For 12 films with (001) faces, the work function and density of states near the Fermi level given below were calculated with LDA using Quantum ESPRESSO. All structures had been relaxed with PBE prior to the calculations reported here.

| crystal | crystal structure | film | work function (eV) | DOS within 0.2 eV of the Fermi level (states/eV per atom) |
|---|---|---|---|---|
| Te(001) | Pm-3m | 6.4 Å | 4.937 | 0.78 |
| ZrN(001) | rock salt | 4.6 Å | 2.945 | 0.49 |
| NaHg(001) | Cmcm | 10.7 Å | 3.156 | 0.38 |
| Pt3Rh2(001) | – | 10 Å, Rh at the surface | 5.546 | 2.12 |
| WSi2(001) | I4/mmm | 15.7 Å | 4.676 | 0.40 |
| NiSi(001) | – | 11 Å, Si at the surface | 4.697 | 0.41 |
| HfC(001) | rock salt | 11.6 Å | 4.498 | 0.15 |
| Cu2As(001) | P4/nmm | 11.9 Å | 5.133 | 0.42 |
| Pt(001) | – | 10 Å, Pt at the surface | 6.076 | 1.89 |
| ZrC(001) | rock salt | 11.8 Å | 4.418 | 0.18 |
| PtSi(001) | Pnma | 6.0 Å | 4.912 | 0.55 |
| Ni2Pt3(001) | – | 10 Å, Ni at the surface | 4.994 | 1.74 |

- In most pairs of crystals, the one whose work function is larger also has the higher density of states near the Fermi level.
- Take WSi2(001) and ZrN(001). The work function of WSi2(001) is larger, 4.676 eV against 2.945 eV, but its density of states near the Fermi level, 0.40 states/eV per atom, is lower than that of ZrN(001), 0.49 states/eV per atom.
- Of all entries, the highest density of states near the Fermi level belongs to Pt3Rh2(001) (2.12 states/eV per atom) and the lowest density of states near the Fermi level to HfC(001) (0.15 states/eV per atom).
- The work function hardly distinguishes Te(001) from Ni2Pt3(001), at 4.937 eV and 4.994 eV, whereas the density of states near the Fermi level differs clearly: 0.78 states/eV per atom against 1.74 states/eV per atom.